These are calculated values, not measured ones: band gap, electron affinity, mean nearest-neighbour distance and ionisation energy for 18 films that contain lead, computed with r2SCAN using VASP 6.6.1.

```
crystal,crystal structure,film,band gap (eV),electron affinity (eV),mean nearest-neighbour distance (Å),ionisation energy (eV)
SnPbTe2(110),P4/mmm,9.5 Å,0.5,3.75,3.12,4.21
SnPb4Te5(11-20),R-3m,4.5 Å,1.3,3.55,3.02,4.85
Pb6Te5Se(10-10),P-3m1,3.9 Å,0.7,3.93,2.95,4.63
Pb4Te3S(100),C2/m,7.3 Å,0.4,4.84,2.95,5.19
CdSnPbTe3(11-20),P3m1,8.8 Å,0.8,4.07,2.92,4.85
Pb4Te2SeS(010),C2/m,6.6 Å,0.2,4.29,2.91,4.48
Pb4TeSeS2(100),C2/m,14.1 Å,1.4,4.09,2.82,5.54
Pb2SeS(100),P4/nmm,8.5 Å,1.4,3.26,2.80,4.69
Pb2TeS(11-20),R-3m,4.4 Å,1.8,3.19,2.80,4.95
PbCl2(010),Pnma,4.5 Å,3.8,3.76,2.77,7.51
Pb5Se2S3(11-20),R-3m,4.2 Å,1.9,3.00,2.75,4.95
CdPbTeSe(11-20),R3m,8.5 Å,1.3,3.75,2.73,5.08
CdPbTeS(11-20),R3m,8.4 Å,1.5,3.58,2.66,5.09
Sn2Pb3S5(010),C2/m,11.7 Å,1.5,2.99,2.63,4.50
MgPbS2(010),Pmmn,17.1 Å,1.8,2.94,2.62,4.72
CdPb2S3(100),Immm,4.0 Å,2.2,2.84,2.57,5.07
PbF2(010),Pnma,5.8 Å,4.8,1.45,2.37,6.30
Li2GePbS4(100),I-42m,9.7 Å,2.2,4.21,2.37,6.46
```

Pb2TeS(11-20) and PbCl2(010) have nearly the same mean nearest-neighbour distance (2.80 Å and 2.77 Å), but clearly different band gaps: 1.8 eV and 3.8 eV. The mean nearest-neighbour distance and the band gap tend to move in opposite directions in this table. PbCl2(010) and MgPbS2(010) go against this: the mean nearest-neighbour distance of PbCl2(010) is larger (2.77 Å against 2.62 Å), yet its band gap is larger (3.8 eV against 1.8 eV).